I ran PW91 calculations in SIESTA 5.4.2 for 8 crystals with the spinel structure, and the table gives the band gaps that came out of them. The crystal structures used here had already been relaxed with PBEsol. I did not calculate the mean atomic mass. It comes directly from the chemical formula.

```
crystal	band gap (eV)	mean atomic mass (u)
Lu2MgS4	1.67	71.78
Lu2CdS4	0.94	84.37
MnRh2O4	0.76	46.39
Lu2ZnS4	0.50	77.65
FeAl2O4	0.00	24.83
GeFe2O4	0.00	35.47
Mn2ZnSe4	0.00	70.16
ZnFe2O4	0.00	34.44
```

If I take the 3 crystals that contain sulfur, their band gaps average 1.04 eV. For the rest of the table the average is 0.15 eV. As a tendency, the mean atomic mass and the band gap rise together in this table. The tendency does not hold for Lu2CdS4 and Lu2MgS4. The mean atomic mass of Lu2CdS4 is 84.37 u and that of Lu2MgS4 is 71.78 u, but the band gap of Lu2CdS4, 0.94 eV, is smaller than the 1.67 eV of Lu2MgS4.